For 17 point defects in crystals that contain indium, the density of states near the Fermi level, distance to the site's neighbours and change in volume per atom were calculated with r2SCAN using VASP 6.6.1, and the results are given in the table.

| crystal | crystal structure | defect | DOS within 0.4 eV of the Fermi level (states/eV per atom) | mean distance to neighbours (Å) | change in volume (%) |
|---|---|---|---|---|---|
| InB3P4 | P-4m2 | 25% Se | 0.30 | 2.152 | 5.15 |
| In3As2N | P3m1 | S-doped, cell of 24 atoms | 0.09 | 2.746 | 4.83 |
| In3AsPN | P3m1 | 25% O | 0.09 | 2.540 | 2.93 |
| InAu2Sb | Pmmn | 25% Pb | 0.38 | 2.999 | 1.70 |
| InNi | CsCl type | 25% Co | 0.37 | 2.707 | 0.76 |
| Ga2InAu2 | P6_3/mmc | 8.33% Cd | 0.31 | 2.861 | 0.76 |
| TaNbIn2N4 | P-6m2 | 6.25% C | 0.16 | 2.248 | 0.60 |
| AlIn3PN3 | P3m1 | Sn-doped, cell of 32 atoms | 0.10 | 2.109 | 0.24 |
| InAgSe2 | R-3m | Sn-doped, cell of 28 atoms | 0.18 | 2.794 | 0.12 |
| InPt7 | Fm-3m | Hg-doped, cell of 32 atoms | 0.99 | 2.834 | 0.11 |
| In2AsP | R-3m | 25% Si | 0.43 | 2.845 | -0.17 |
| InAuO2 | R-3m | 12.5% N | 0.35 | 2.123 | -0.39 |
| In3AsP2 | P-3m1 | 16.7% Cd | 0.46 | 2.803 | -0.45 |
| In2TeSe | R-3m | S-doped, cell of 28 atoms | 0.46 | 2.894 | -0.72 |
| In | hcp | 6.25% Cd | 0.41 | 3.310 | -1.11 |
| In2Pt | antifluorite | Ga-doped, cell of 24 atoms | 0.40 | 2.684 | -1.21 |
| In2AuSn2 | C222 | 25% As | 0.39 | 2.803 | -2.70 |

The largest change in volume per atom in the table is found for InB3P4 with 25% Se (5.15 %), and the smallest change in volume per atom for In2AuSn2 with 25% As (-2.70 %). An inverse relation between change in volume per atom and density of states near the Fermi level is seen: the crystals with a larger change in volume per atom mostly show a lower density of states near the Fermi level. Counter to the trend, Hg-doped InPt7 shows a density of states near the Fermi level of 0.99 states/eV per atom, which is higher than the 0.39 states/eV per atom found for In2AuSn2 with 25% As, even though Hg-doped InPt7 has the larger change in volume per atom (0.11 % against -2.70 %). For the remaining crystals the mean change in volume per atom is 0.14 %, whereas for the 4 crystals that contain nitrogen it is 2.15 %.